**Surface energy, mean nearest-neighbour distance and band gap of films with (010) faces that contain selenium**

Calculations with PBEsol in VASP 6.6.1 were carried out for 9 films with (010) faces that contain selenium. The table lists the resulting surface energy, mean nearest-neighbour distance and band gap.

| crystal | crystal structure | film | surface energy (J/m²) | mean nearest-neighbour distance (Å) | band gap (eV) |
|---|---|---|---|---|---|
| BaSeO3(010) | P2_1/m | 5.6 Å | 0.445 | 1.882 | 4.426 |
| MgCdSe2(010) | Pmn2_1 | 8.5 Å | 0.349 | 2.564 | 2.111 |
| CsGaSe3(010) | P2_1/c | 6.4 Å | 0.109 | 2.620 | 2.012 |
| Cd3Se2S(010) | Imm2 | 6.4 Å | 0.374 | 2.541 | 1.606 |
| Cd4TeSeS2(010) | Cm | 10.7 Å | 0.278 | 2.547 | 1.374 |
| Sb2Te2Se(010) | C2/m | 4.2 Å | 0.245 | 2.661 | 1.213 |
| Sc2Ge2Te3Se2(010) | Cm | 5.7 Å | 0.210 | 2.658 | 1.087 |
| Na2CdSnSe4(010) | C2/m | 9.9 Å | 0.391 | 2.680 | 0.476 |
| Rb2Pd3Se4(010) | Fddd | 11.1 Å | 0.773 | 2.643 | 0.000 |

A larger mean nearest-neighbour distance mostly went together with a smaller band gap. Against the tendency, MgCdSe2(010) shows a larger mean nearest-neighbour distance than Cd3Se2S(010) (2.564 Å vs. 2.541 Å), while its band gap is larger (2.111 eV vs. 1.606 eV). CsGaSe3(010) (2.620 Å) and Rb2Pd3Se4(010) (2.643 Å) were nearly equal in mean nearest-neighbour distance. The band gap, however, was 2.012 eV for CsGaSe3(010) and 0.000 eV for Rb2Pd3Se4(010). The upper end of the band gap range was 4.426 eV, for BaSeO3(010). The lower end was 0.000 eV, for Rb2Pd3Se4(010).